**Exercise: minimum optical phonon frequency, elastic constant C33, maximum zone-centre phonon frequency without LO shift and bulk modulus for a set of crystals of space group P3m1 that contain sulfur**

For this exercise we take 12 crystals of space group P3m1 that contain sulfur and tabulate their minimum optical phonon frequency, elastic constant C33, maximum zone-centre phonon frequency without LO shift and bulk modulus. Every value was calculated with PET-OMat-S+D3(BJ), using UPET.

```
crystal     min. optical phonon at Γ (cm⁻¹)  C33 (GPa)  max. phonon at Γ, no LO shift (cm⁻¹)  bulk modulus (GPa)
V2Sn2SeS7                                20         42                                387.00               38.14
Mg3Zn3Te5S                               21         82                                373.95               45.50
Zr2HfSeS5                                26         52                                345.91               41.11
TiSn2Se3S3                               22         43                                335.00               40.11
Hf3SeS5                                  23         50                                332.49               41.92
ZrHf2Se5S                                22         52                                319.82               40.60
Zr3SnSe7S                                20         50                                307.20               38.49
HfSeS                                   100         50                                304.95               40.72
Sn3Se5S                                  20         21                                300.34               31.69
Cd3HgSeS3                                25         87                                289.01               55.27
Ga4Te3S                                  19         30                                287.79               25.04
In4SeS3                                  20         39                                284.58               30.38
```

The bulk modulus is highest for Cd3HgSeS3 (55.27 GPa) and lowest for Ga4Te3S (25.04 GPa). The elastic constant C33 and the bulk modulus broadly rise together: the crystals with a higher elastic constant C33 are, for the most part, those with a higher bulk modulus. This does not hold for every pair. Although the elastic constant C33 of ZrHf2Se5S (52 GPa) is higher than that of Hf3SeS5 (50 GPa), the bulk modulus of ZrHf2Se5S is lower: 40.60 GPa against 41.92 GPa.